# The longitudinal speed of sound, minimum optical phonon frequency and Debye temperature of crystals that contain iron

For 10 crystals that contain iron, the longitudinal speed of sound, minimum optical phonon frequency and Debye temperature were computed with PET-OMat-S in UPET 0.3.1, and the results appear in the table.

```
crystal,longitudinal speed of sound (km/s),min. optical phonon at Γ (cm⁻¹),elastic Debye temperature (K)
MnFe2NiB2 (Fmm2),7.17,91.5,638
MnFe3 (P2/m),5.82,158.3,464
Fe2Ni3 (C2/m),5.46,145.0,437
La2ScFeO6 (Pm),5.29,88.8,369
MnFe2Ni5Pd4 (P4mm),4.90,89.2,407
MnFeCo3Pd3 (P4mm),4.85,109.7,363
MnFe2Ni5Pt4 (Pmmm),4.71,72.4,364
Fe2CoPt5 (I4/mmm),4.32,51.5,331
FeRuBi2O6 (R3),4.20,84.4,281
FeAg3 (Pmm2),3.86,66.9,245
```

Crystals with a higher minimum optical phonon frequency mostly had a higher longitudinal speed of sound as well. The tendency did not hold for Fe2Ni3 and MnFe2NiB2. Although Fe2Ni3 had the higher minimum optical phonon frequency, 145.0 cm⁻¹ against 91.5 cm⁻¹, its longitudinal speed of sound was lower (5.46 km/s against 7.17 km/s).

MnFeCo3Pd3 and La2ScFeO6 likewise went against the trend. With 109.7 cm⁻¹, MnFeCo3Pd3 had a higher minimum optical phonon frequency than La2ScFeO6 with 88.8 cm⁻¹, while the longitudinal speed of sound of MnFeCo3Pd3, 4.85 km/s, was lower than that of La2ScFeO6, 5.29 km/s. The highest minimum optical phonon frequency belonged to MnFe3 (158.3 cm⁻¹), the lowest to Fe2CoPt5 (51.5 cm⁻¹).